Maximum zone-centre phonon frequency without LO shift, elastic constant C11, elastic constant C33 and mean nearest-neighbour distance of crystals that contain silicon

The table lists the maximum zone-centre phonon frequency without LO shift, elastic constant C11, elastic constant C33 and mean nearest-neighbour distance of 12 crystals that contain silicon, calculated with PET-MAD-S 1.6 in UPET.

| crystal | max. phonon at Γ, no LO shift (cm⁻¹) | C11 (GPa) | C33 (GPa) | mean nearest-neighbour distance (Å) |
|---|---|---|---|---|
| W2SiC (P-6m2) | 619.69 | 430.6 | 443.90 | 2.3000 |
| Nb2Mo2Si7Ge (P4mm) | 413.45 | 320.1 | 426.42 | 2.6000 |
| RuSiGe (P4/nmm) | 416.84 | 241.9 | 302.32 | 2.4207 |
| Ru4SiGe3 (R3) | 387.87 | 263.3 | 287.06 | 2.4156 |
| Si5Ge2C3 (I-4m2) | 738.53 | 214.7 | 269.05 | 2.0154 |
| NbSi2Ge2C (P3m1) | 754.46 | 106.4 | 243.86 | 2.1784 |
| Zr6AlSiC4 (P-6m2) | 617.74 | 290.3 | 237.84 | 2.4053 |
| Zr2RuSi (P6_3/mmc) | 392.29 | 133.2 | 218.94 | 2.7131 |
| MgSi2GeN4 (I-4) | 911.76 | 239.8 | 172.63 | 1.8577 |
| SiGe3Sn (R3m) | 387.97 | 109.9 | 124.54 | 2.4738 |
| BaHfSiCl (R3m) | 301.28 | 62.7 | 71.82 | 2.8669 |
| SiSnAs2 (I-42d) | 394.35 | 97.3 | 42.16 | 2.5013 |

The highest maximum zone-centre phonon frequency without LO shift belongs to MgSi2GeN4 (911.76 cm⁻¹), the lowest to BaHfSiCl (301.28 cm⁻¹). In most pairs of crystals, the one with the larger mean nearest-neighbour distance has the lower maximum zone-centre phonon frequency without LO shift. Compare Nb2Mo2Si7Ge and Ru4SiGe3: the mean nearest-neighbour distance is 2.6000 Å against 2.4156 Å, so larger for Nb2Mo2Si7Ge, but the maximum zone-centre phonon frequency without LO shift of Nb2Mo2Si7Ge, 413.45 cm⁻¹, is higher than the 387.87 cm⁻¹ of Ru4SiGe3. Mean maximum zone-centre phonon frequency without LO shift: 682.61 cm⁻¹ for the 4 crystals that contain carbon, 450.73 cm⁻¹ for the rest.

These calculations do not show whether all of these crystals can be made. Some exist only on paper.